The following table reports calculated values of the effective hole mass, effective electron mass and minimum direct gap for 15 crystals of three elements, obtained at the PBEsol level in FLEUR. Structural relaxation preceded the calculations and was performed with r2SCAN.

```
crystal                     hole mass (mₑ)  electron mass (mₑ)  minimum direct gap (eV)
CsPbBr3 (cubic perovskite)           0.154               0.206                    1.575
SrCu2S2 (I4/mmm)                     1.447               0.217                    1.061
CsMgSb (P4/nmm)                      0.514               0.290                    0.882
ZnBeTe2 (P3m1)                       0.296               0.354                    1.770
HfGeO4 (R-3m)                        0.915               0.375                    1.958
KAgCl2 (P-3m1)                       1.467               0.375                    2.575
NaCuI2 (R-3m)                        1.038               0.392                    1.519
Ca3SeS2 (P-3m1)                      0.483               0.405                    2.798
Al3GaOs2 (C2)                        0.185               0.540                    0.933
SrCa2As2 (P-3m1)                     0.489               0.664                    1.657
ScInN2 (R-3m)                        0.404               0.695                    2.427
KICl2 (R-3m)                         1.302               0.939                    2.359
HfCoBi (half-Heusler)                0.384               1.462                    1.309
ZrCoBi (half-Heusler)                1.192               1.655                    1.718
TiCoBi (half-Heusler)                0.661               2.095                    1.601
```

- Of the crystals in the table, KAgCl2 has the largest effective hole mass, at 1.467 mₑ, while CsPbBr3 has the smallest, at 0.154 mₑ.
- No consistent connection between the minimum direct gap and the effective hole mass emerges from these data.
- No monotonic trend in the effective hole mass appears along TiCoBi 0.661 mₑ, ZrCoBi 1.192 mₑ, HfCoBi 0.384 mₑ, a series in which only one element moves down its group.